**Notes on ionisation energy, minimum direct gap and electron affinity of films with (100) faces**

The table below lists the ionisation energy, minimum direct gap and electron affinity of 11 films with (100) faces, which I calculated with optB88-vdW in CP2K. The geometries come from an earlier relaxation with PBEsol.

| crystal | crystal structure | film | ionisation energy (eV) | minimum direct gap (eV) | electron affinity (eV) |
|---|---|---|---|---|---|
| Zn5TeSe2S2(100) | Imm2 | 6.0 Å | 5.35 | 1.413 | 3.9 |
| In5SbP4(100) | I-4m2 | 8.5 Å | 4.82 | 0.686 | 4.1 |
| HfO2(100) | – | 7 Å, O at the surface | 6.05 | 3.804 | 2.3 |
| Si2Ge(100) | C2/m | 5.8 Å, H-capped | 5.10 | 1.647 | 3.4 |
| Sr2ZnAsP(100) | Cmc2_1 | 4.2 Å | 3.05 | 0.248 | 2.8 |
| Li2SnO3(100) | Cmc2_1 | 5.0 Å | 6.42 | 2.675 | 3.7 |
| ZnCd4Se3S2(100) | Imm2 | 8.3 Å | 5.92 | 1.648 | 4.3 |
| Ga3SbAs2(100) | Imm2 | 4.1 Å | 5.04 | 1.542 | 3.8 |
| ZrTiO4(100) | Pmn2_1 | 5.8 Å | 7.75 | 4.132 | 3.6 |
| CsScF4(100) | I-4m2 | 16.2 Å | 8.18 | 5.707 | 2.7 |
| Al2InP3(100) | I-4m2 | 5.9 Å | 5.73 | 0.693 | 5.2 |

Sorting by minimum direct gap roughly sorts by ionisation energy too, since larger minimum direct gaps tend to come with higher ionisation energies. One pair that does not fit is Si2Ge(100) (minimum direct gap 1.647 eV, ionisation energy 5.10 eV) and Al2InP3(100) (minimum direct gap 0.693 eV, ionisation energy 5.73 eV). The minimum direct gap of Si2Ge(100) is larger, and still its ionisation energy is lower. Averaged over the 3 crystals that contain phosphorus, the minimum direct gap is 0.542 eV. For the rest it is 2.821 eV.